### Calculated formation energy, lattice parameter a and lattice parameter b of crystals of space group P2

For 13 crystals of space group P2, we collect here the formation energy, lattice parameter a and lattice parameter b as obtained from rev-vdW-DF2 calculations carried out in CP2K. The mean atomic mass simply reflects the formula of each crystal and is not a calculated result.

```
crystal      formation energy (eV/atom)  a (Å)  b (Å)  mean atomic mass (u)
ZrTi2SnS8                       -1.2494  5.725  7.167                  46.8
ZrTa2SnS8                       -1.1529  5.703  7.392                  69.0
ZrMo2SnS8                       -0.8424  5.731  7.230                  54.9
ZrPt2SnS8                       -0.7749  6.039  7.154                  71.4
HfTiNb2Si8                      -0.4905  4.897  8.461                  53.1
TiNbVSi6                        -0.4765  4.697  6.519                  40.0
HfTiTa2Si8                      -0.4601  4.878  8.426                  67.7
HfNbVSi6                        -0.4443  4.767  6.601                  54.5
TaNbVSi6                        -0.4391  4.716  6.527                  54.8
NbVMoSi6                        -0.4183  4.678  6.489                  45.4
HfTiMo2Si8                      -0.4020  4.760  8.435                  53.6
NbVWSi6                         -0.3762  4.675  6.488                  55.1
HfTa2Si2Ge4                     -0.3191  4.980  6.834                  98.6
```

In most cases, a crystal with a larger lattice parameter a than another has a lower formation energy. An example of an exception is provided by HfTa2Si2Ge4 and TiNbVSi6. The lattice parameter a is larger for HfTa2Si2Ge4 (4.980 Å) than for TiNbVSi6 (4.697 Å), but the formation energy is higher for HfTa2Si2Ge4, at -0.3191 eV/atom against -0.4765 eV/atom. Consider ZrTi2SnS8 and ZrMo2SnS8: their lattice parameters a nearly coincide (5.725 Å and 5.731 Å), whereas the formation energy is -1.2494 eV/atom for the former and -0.8424 eV/atom for the latter. If we separate the 4 crystals that contain sulfur from the rest, their mean formation energy is -1.0049 eV/atom, against -0.4251 eV/atom for the others. The formation energy ranges from -1.2494 eV/atom for ZrTi2SnS8 to -0.3191 eV/atom for HfTa2Si2Ge4.